## Band gap and effective hole mass of sheets that contain indium

Using GPAW at the PBEsol level, we calculated the band gap and effective hole mass of 18 sheets that contain indium. The values are listed below.

```
crystal	band gap (eV)	hole mass (mₑ)
In2SbI	1.082	0.160
In2Si2Te5S	0.777	0.206
AlGaIn2Te2Se2	1.190	0.227
In4TeSeS2	1.182	0.230
Al4GaInTe2Se4	1.651	0.241
AlGa2In3Te2Se4	1.426	0.249
Ga3In3Te2Se4	1.470	0.256
Al3In3Te2Se4	1.546	0.259
GaIn2Sb3Se9	0.687	0.371
GaIn2Sb3S9	0.977	0.502
In2Sb2Te2SeS3	0.911	0.506
In2S3	1.726	0.515
InI3	1.837	0.582
InSiTeS2	1.528	0.583
InBr3	3.044	0.927
Al3GaIn2Te2Se4	1.883	2.074
Ga7InSe8	1.958	3.243
In4Se3S	1.739	3.908
```

In4Se3S has the largest effective hole mass in the table, at 3.908 mₑ, whereas the smallest effective hole mass belongs to In2SbI, at 0.160 mₑ. As the band gap becomes larger, the effective hole mass mostly becomes larger too, with some exceptions. AlGaIn2Te2Se2 and GaIn2Sb3Se9 go against this tendency. The band gap is larger for AlGaIn2Te2Se2 (1.190 eV) than for GaIn2Sb3Se9 (0.687 eV), whereas the effective hole mass of AlGaIn2Te2Se2, 0.227 mₑ, is smaller than that of GaIn2Sb3Se9, 0.371 mₑ. Al4GaInTe2Se4 likewise does not follow the trend when set against In2Sb2Te2SeS3. Its band gap is larger (1.651 eV versus 0.911 eV), whereas its effective hole mass is smaller (0.241 mₑ versus 0.506 mₑ). Although the band gap of In2S3 (1.726 eV) is almost equal to that of In4Se3S (1.739 eV), their effective hole masses differ clearly, at 0.515 mₑ and 3.908 mₑ.